Films that contain molybdenum, with calculated ionisation energy and band gap

This table holds calculated ionisation energy and band gap for 8 films that contain molybdenum. The method was PBE, and the program CP2K 2026.2.

| crystal | crystal structure | film | ionisation energy (eV) | band gap (eV) |
|---|---|---|---|---|
| KAlMo2O8(10-10) | P-3m1 | 9.7 Å | 6.3 | 0.60 |
| ReMoTe2S2(110) | Imm2 | 10.2 Å | 4.6 | 0.20 |
| Ca3Mo3Se4O8(001) | – | 8 Å, Se at the surface | 5.6 | 0.75 |
| CaMoO4(001) | – | 8 Å, O at the surface | 7.5 | 3.29 |
| SrMoGeO6(11-20) | P312 | 10.3 Å | 7.2 | 2.10 |
| Sr2RuMoO6(100) | I4/m | 11.2 Å | 4.1 | 0.19 |
| MoSBr(001) | F-43m | 15.1 Å | 5.0 | 0.52 |
| Ca3Mo3S4O8(001) | – | 8 Å, S at the surface | 6.5 | 1.49 |

In general, the band gap is larger where the ionisation energy is higher. Compared with Ca3Mo3Se4O8(001), KAlMo2O8(10-10) has a higher ionisation energy, 6.3 eV against 5.6 eV. Its band gap, however, is smaller: 0.60 eV against 0.75 eV.